**Summary of surface energy and work function for films with (10-10) faces**

Listed below are 16 films with (10-10) faces together with their surface energy and work function. Each value comes from a calculation with PBE in GPAW 26.7.0.

| crystal | crystal structure | film | surface energy (J/m²) | work function (eV) |
|---|---|---|---|---|
| TlMo3Te3(10-10) | P6_3/m | 8.4 Å | 0.076 | 3.612 |
| MgPb(10-10) | R-3m | 9.3 Å | 0.458 | 3.695 |
| ZrAlNi(10-10) | P-62m | 17.9 Å | 2.105 | 3.696 |
| Ti2CrN3(10-10) | P-3m1 | 10.4 Å | 2.468 | 3.702 |
| Nb2SiN3(10-10) | P-3m1 | 7.4 Å | 1.257 | 3.808 |
| ZrHf2C3(10-10) | P-3m1 | 8.6 Å | 3.881 | 3.887 |
| NbC(10-10) | P6_3/mmc | 6.4 Å | 1.999 | 3.890 |
| Cu5W(10-10) | P6_322 | 7.8 Å | 1.990 | 4.176 |
| Zn(10-10) | hcp | 13.7 Å | 0.666 | 4.205 |
| AuPdSn2(10-10) | P-3m1 | 14.6 Å | 0.700 | 4.245 |
| HfSiC2(10-10) | P6_3mc | 14.6 Å | 1.341 | 4.282 |
| AlAg(10-10) | P-3m1 | 5.1 Å | 0.640 | 4.420 |
| MoC(10-10) | NiAs type | 7.6 Å | 2.170 | 4.524 |
| W2MoN3(10-10) | P-62m | 8.6 Å | 1.938 | 4.562 |
| InTe(10-10) | NiAs type | 15.0 Å | 0.226 | 4.599 |
| Cu(10-10) | P6_3/mmc | 4.5 Å | 1.330 | 4.699 |

There is no clear connection between the work function and the surface energy of these crystals.